## Elastic constant C13, minimum optical phonon frequency and shear modulus computed for crystals of space group I4mm

This table contains calculated values of elastic constant C13, minimum optical phonon frequency and shear modulus for 11 crystals of space group I4mm. The calculations used PBE and were carried out in VASP.

```
crystal    C13 (GPa)  min. optical phonon at Γ (cm⁻¹)  shear modulus (GPa)
La4BiSb         32.1                            50.55                   28
Ca4BiSbO        24.0                            66.11                   29
CeNi2SiGe       94.9                            73.19                   53
YSc2In2N5      117.3                            90.04                  106
Ta2W2Mo        171.7                            94.13                  105
LaAl3Ni         65.3                            98.26                   47
Nb3ZnNi        118.8                            98.82                   54
YbNi2SiGe       79.8                           104.59                   46
SrZnSi3         39.2                           106.23                   32
ScAlGaN3       151.9                           117.32                  143
FeCoNi         140.9                           147.58                   61
```

In general, where the elastic constant C13 is higher, the shear modulus is higher too. The tendency does not hold for FeCoNi compared with YSc2In2N5. Although the elastic constant C13 of FeCoNi is higher (140.9 GPa against 117.3 GPa), its shear modulus, 61 GPa, is lower than the 106 GPa of YSc2In2N5. The highest elastic constant C13 in the table belongs to Ta2W2Mo (171.7 GPa), the lowest to Ca4BiSbO (24.0 GPa).